**Comparison of defect formation energy, maximum shift of a host atom, outward shift of the neighbours and maximum gap near the Fermi level across point defects in crystals that contain nitrogen**

The table below lists the defect formation energy, maximum shift of a host atom, outward shift of the neighbours and maximum gap near the Fermi level of 8 point defects in crystals that contain nitrogen, as calculated with r2SCAN in VASP 6.6.1.

| crystal | crystal structure | defect | defect formation energy (eV) | max. shift of a host atom (Å) | mean outward shift of neighbours (Å) | max. gap near the Fermi level (eV) |
|---|---|---|---|---|---|---|
| ScAl2N3 | Cm | Al-on-Sc antisite (site 2 of 2), cell of 36 atoms | 0.1 | 0.214 | -0.15 | 4.004 |
| Sc5Al3N8 | P-6m2 | Al-on-Sc antisite (site 3 of 3), cell of 48 atoms | 0.6 | 0.133 | -0.12 | 1.764 |
| AlGa3In4N8 | P3m1 | In-on-Ga antisite (site 3 of 3), cell of 48 atoms | 0.8 | 0.160 | 0.16 | 0.304 |
| B3P2N | Imm2 | B-on-P antisite, cell of 30 atoms | 2.5 | 0.193 | -0.12 | 0.352 |
| YSc4GaN6 | P2/m | N vacancy (site 1 of 4), cell of 23 atoms | 3.1 | 0.177 | 0.07 | 0.375 |
| Sc4AlN5 | C2/m | N vacancy (next to 1 Al and 5 Sc), cell of 29 atoms | 3.9 | 0.137 | 0.08 | 0.384 |
| Sc5AlN6 | P2/m | N vacancy (site 3 of 4), cell of 23 atoms | 4.0 | 0.133 | 0.06 | 0.475 |
| Sc3GaN4 | P4/mmm | Ga-on-Sc antisite (site 2 of 2), cell of 32 atoms | 4.5 | 0.031 | -0.02 | 0.968 |

Of the crystals listed, the Al-on-Sc antisite in ScAl2N3 has the largest maximum gap near the Fermi level (4.004 eV), while the In-on-Ga antisite in AlGa3In4N8 has the smallest maximum gap near the Fermi level (0.304 eV). As a rule, though not without exceptions, the maximum gap near the Fermi level is smaller for those crystals whose outward shift of the neighbours is larger. An exception to this is found in the N vacancy in Sc5AlN6 and the B-on-P antisite in B3P2N. The outward shift of the neighbours of the N vacancy in Sc5AlN6 is larger (0.06 Å against -0.12 Å), yet its maximum gap near the Fermi level is larger, at 0.475 eV compared with 0.352 eV. Each defect is neutral, and its energy is calculated for atoms exchanged with the pure elements.